Computed minimum direct gaps for crystals of three elements

Using PBE as implemented in ABINIT 10.8.3, we obtain the minimum direct gaps of 9 crystals of three elements, shown in the table. We use crystal structures that were previously relaxed with rev-vdW-DF2. The mean atomic mass follows from the formula alone and is not a result of the calculations.

| crystal | mean atomic mass (u) | minimum direct gap (eV) |
|---|---|---|
| AlB2N3 (P6_3/mmc) | 15.10 | 2.331 |
| Ge8Se7S (Cm) | 72.87 | 0.924 |
| CdPbO2 (P4mm) | 87.90 | 1.692 |
| CrWSe4 (P-6m2) | 91.95 | 0.461 |
| Sc2Ge2Te5 (P-3m1) | 97.02 | 0.762 |
| W2Se3S (P3m1) | 106.11 | 1.242 |
| Mo2Te3Se (P3m1) | 108.95 | 0.804 |
| Ge2Sb2Te5 (P-3m1) | 114.09 | 0.283 |
| Pb8Se7S (Amm2) | 140.15 | 0.327 |

The minimum direct gap ranges from 0.283 eV for Ge2Sb2Te5 to 2.331 eV for AlB2N3. The data show a broad trend in which the minimum direct gap is smaller where the mean atomic mass is higher. Compared with CrWSe4, W2Se3S has a higher mean atomic mass (106.11 u against 91.95 u) but a larger minimum direct gap (1.242 eV against 0.461 eV), contrary to the trend.